### Table of net spin moment per atom and volume per atom for crystals of space group P-1

For 8 crystals of space group P-1, net spin moment per atom and volume per atom were computed at the PBE+U level with VASP, as listed below.

| crystal | net moment per atom (μB) | volume per atom (Å³) |
|---|---|---|
| La5FeOs3O16 | 0.044 | 13.18 |
| MnPtBiO5 | 0.379 | 14.17 |
| K2Co3Ge5O14 | 0.375 | 13.95 |
| Tl3Fe3Ge2O7 | 0.000 | 22.90 |
| Li3ZnFe4O8 | 0.062 | 9.57 |
| Ba2CrCo2F12 | 0.235 | 14.09 |
| NbVSbO6 | 0.111 | 12.75 |
| SrV3MnO10 | 0.267 | 13.43 |

Knowing the volume per atom of an entry says little about its net spin moment per atom in this table.